# Table of change in volume per atom and distance to the site's neighbours for point defects in crystals that contain molybdenum

We consider 14 point defects in crystals that contain molybdenum. Their change in volume per atom and distance to the site's neighbours were computed in the unnamed code at the PBE+D3(BJ) level and are listed below.

```
crystal      crystal structure                      defect  change in volume (%)  mean distance to neighbours (Å)
MoTe4Br                    P-1  Sb-doped, cell of 24 atoms                 -1.23                           2.8416
TaMoS4                   P-6m2                      25% Sb                  2.69                           2.5994
Ta2Mo2Te3S5                 Cm                      25% In                  3.15                           2.5542
Mo4Se3S5                  P3m1                       5% As                 -0.30                           2.5342
MoTe2                   P2_1/m  Se-doped, cell of 24 atoms                 -0.84                           2.5224
WMoSe4                    C2/m   V-doped, cell of 24 atoms                 -0.65                           2.4813
VMoTeS3                   P3m1  In-doped, cell of 24 atoms                  2.43                           2.4800
W3MoS8                   P-6m2  Sc-doped, cell of 48 atoms                  0.71                           2.4671
W3MoTe4S4                   Pm   P-doped, cell of 24 atoms                 -1.22                           2.4200
NbMo3S8                  P-6m2                     4.17% P                 -0.62                           2.4197
WMo3Se4S4                   Cm                     8.33% V                 -0.67                           2.3930
VMo3S8                    Imm2   W-doped, cell of 24 atoms                  0.22                           2.3883
TaW2MoS8                  Pmm2  Fe-doped, cell of 48 atoms                 -0.79                           2.3047
TaMo3S8                  P-6m2                     3.12% N                 -0.38                           2.0107
```

Knowing the distance to the site's neighbours of a crystal in this table does not tell us much about its change in volume per atom. A similar distance to the site's neighbours does not imply a similar change in volume per atom. For Ta2Mo2Te3S5 with 25% In the values are 2.5542 Å and 3.15 %. For Mo4Se3S5 with 5% As they are 2.5342 Å and -0.30 %.